This table collects the calculated surface energy and mean nearest-neighbour distance of 12 films with (010) faces. All values come from MACE-MPA-0 calculations carried out in MACE 0.3.16.

```
crystal       crystal structure    film  surface energy (J/m²)  mean nearest-neighbour distance (Å)
RbAuI3(010)                C2/m  11.8 Å                  0.068                                2.882
Ta2Mo3(010)                Fmmm   9.2 Å                  2.622                                2.733
TiNbMo2(010)               Imm2   4.4 Å                  2.182                                2.623
Sc2TeS2(010)               Immm  10.1 Å                  0.286                                2.588
Al3CoNi(010)               Imm2   5.5 Å                  1.667                                2.411
FeCo(010)                P2_1/m   4.0 Å                  2.255                                2.370
Zn4SeS3(010)                 Cm   5.9 Å                  0.424                                2.324
GeSnO4(010)                Cmmm  10.0 Å                  1.093                                1.959
ZrGeO4(010)              P2_1/c   7.0 Å                  0.904                                1.865
Mg2SiO4(010)               Pbam  13.2 Å                  1.427                                1.861
TiO2(010)                  Pnma   9.4 Å                  0.533                                1.836
SiGeO4(010)                  Cc  13.3 Å                  1.472                                1.635
```

Judged from this table, surface energy and mean nearest-neighbour distance are not related in any obvious manner. Of the crystals listed, Ta2Mo3(010) has the highest surface energy (2.622 J/m²) and RbAuI3(010) the lowest surface energy (0.068 J/m²).